The table lists density of states near the Fermi level and work function for 6 films with (010) faces that contain platinum. All values were calculated with PBE in CP2K 2026.2. Before these calculations, the structures had been relaxed with PBEsol.

<table>
<tr><th>crystal</th><th>crystal structure</th><th>film</th><th>DOS within 0.2 eV of the Fermi level (states/eV per atom)</th><th>work function (eV)</th></tr>
<tr><td>Pt2Mo(010)</td><td>Immm</td><td>7.9 Å</td><td>0.95</td><td>4.87</td></tr>
<tr><td>Pt2SiGe(010)</td><td>P2_1/m</td><td>5.5 Å</td><td>0.46</td><td>4.75</td></tr>
<tr><td>NiPtSi2(010)</td><td>Pmc2_1</td><td>5.8 Å</td><td>0.63</td><td>4.84</td></tr>
<tr><td>Al2CoPt(010)</td><td>Pmc2_1</td><td>15.5 Å</td><td>0.72</td><td>4.87</td></tr>
<tr><td>PtIr(010)</td><td>Pmmn</td><td>11.6 Å</td><td>1.41</td><td>5.62</td></tr>
<tr><td>PtIrSi2(010)</td><td>P2_1/m</td><td>3.5 Å</td><td>0.49</td><td>4.67</td></tr>
</table>

- Where the density of states near the Fermi level is higher, the work function is mostly larger too.
- PtIrSi2(010) and Pt2SiGe(010) break the trend. The density of states near the Fermi level is higher for PtIrSi2(010) (0.49 states/eV per atom) than for Pt2SiGe(010) (0.46 states/eV per atom). The work function is smaller for PtIrSi2(010) (4.67 eV) than for Pt2SiGe(010) (4.75 eV).
- Of the crystals in the table, 3 contain silicon. Mean work function of this group: 4.75 eV. Mean work function of the others: 5.12 eV.
- PtIr(010) has the largest work function in the table, 5.62 eV. The smallest work function belongs to PtIrSi2(010), with 4.67 eV.